# Calculated density, Fermi velocity and density of states near the Fermi level of crystals that contain gold

Calculated density, Fermi velocity and density of states near the Fermi level (method PBE+D3(BJ), code GPAW) are tabulated for 10 crystals that contain gold.

```
crystal             density (g/cm³)  mean Fermi velocity (×10⁵ m/s)  DOS within 0.2 eV of the Fermi level (states/eV per atom)
AlAuNCl (R3m)                   5.8                           2.042                                                      0.510
AlAuPCl (R3m)                   6.3                           4.512                                                      0.247
Li3Au (Fm-3m)                   6.3                           7.195                                                      0.327
GaAuSeS (P3m1)                  6.6                           3.180                                                      0.202
AlAuPI (R3m)                    7.4                           4.912                                                      0.342
AuBSe2 (P3m1)                   8.0                           8.030                                                      0.262
AuSe (rock salt)               11.4                          10.745                                                      0.469
Cd2AgAu (Heusler)              12.0                          14.618                                                      0.246
Cu3Au (Cu3Au type)             12.4                           8.575                                                      0.297
LuAu (CsCl type)               14.5                           7.263                                                      0.478
```

The density follows the Fermi velocity in most cases: a higher Fermi velocity, a higher density. AuSe has a higher Fermi velocity than LuAu, 10.745 ×10⁵ m/s against 7.263 ×10⁵ m/s, but a lower density, 11.4 g/cm³ against 14.5 g/cm³. This runs against the trend.

Li3Au and LuAu have nearly the same Fermi velocity (7.195 ×10⁵ m/s and 7.263 ×10⁵ m/s) but clearly different densities (6.3 g/cm³ and 14.5 g/cm³). LuAu marks the upper end of the density range with 14.5 g/cm³, and AlAuNCl the lower end with 5.8 g/cm³.